Computed surface energy and mean nearest-neighbour distance for a set of films with (10-10) faces that contain sulfur

Below we give the surface energy and mean nearest-neighbour distance for 13 films with (10-10) faces that contain sulfur, as calculated with PET-MAD-S 1.6 in UPET.

```
crystal         crystal structure    film  surface energy (J/m²)  mean nearest-neighbour distance (Å)
Pb3Te2S(10-10)              P-3m1   7.8 Å                   0.37                                 2.95
PbSnS2(10-10)                R-3m   4.8 Å                   0.22                                 2.62
GaInS3(10-10)                 R32   3.7 Å                   0.07                                 2.36
HgS(10-10)               wurtzite   3.7 Å                   0.18                                 2.47
CdPbS2(10-10)                R-3m   5.8 Å                   0.52                                 2.57
CdS(10-10)               wurtzite  10.9 Å                   0.41                                 2.48
NaS(10-10)                  P-62m  17.7 Å                   0.52                                 2.47
Pb4SeS3(10-10)               R-3m   6.2 Å                   0.42                                 2.72
Zr2HfS6(10-10)              P-3m1   8.1 Å                   0.20                                 2.45
ZnPbSeS(10-10)             P6_3mc   6.8 Å                   0.16                                 2.50
ZnS(10-10)               wurtzite   9.8 Å                   0.50                                 2.27
NiS(10-10)              NiAs type  11.8 Å                   0.44                                 2.32
Sn2PbS3(10-10)              P-3m1  14.5 Å                   0.17                                 2.67
```

Across the table, the mean nearest-neighbour distance gives no clear indication of the surface energy. CdS(10-10) and ZnPbSeS(10-10) show that a similar mean nearest-neighbour distance (2.48 Å, 2.50 Å) does not imply a similar surface energy (0.41 J/m², 0.16 J/m²).